Crystals of space group Pm-3m: elastic constant C44, volume per atom and elastic constant C12

I calculated the elastic constant C44, volume per atom and elastic constant C12 of 9 crystals of space group Pm-3m with PBE, using VASP, and put the results in the table below.

| crystal | C44 (GPa) | volume per atom (Å³) | C12 (GPa) |
|---|---|---|---|
| Sc3GaSi | 22 | 24.6 | 4.08 |
| SrB6 | 73 | 10.6 | 14.22 |
| Na8SeS3 | 17 | 24.4 | 14.96 |
| Sc3PbB | 59 | 20.6 | 26.75 |
| La3InB | 24 | 30.4 | 30.53 |
| MgNi3C | 38 | 11.1 | 103.30 |
| AlCo3C | 91 | 10.3 | 123.61 |
| Nb3AlN4 | 28 | 10.5 | 132.43 |
| Co4N | 78 | 10.3 | 135.44 |

In general, the volume per atom goes down as the elastic constant C44 goes up. Where the elastic constant C44 is higher, the volume per atom tends to be smaller. I'd point to Sc3PbB and Nb3AlN4 as one exception. The elastic constant C44 is 59 GPa for Sc3PbB and 28 GPa for Nb3AlN4, while the volume per atom is 20.6 Å³ for Sc3PbB and 10.5 Å³ for Nb3AlN4, so the volume per atom of Sc3PbB is larger despite its higher elastic constant C44.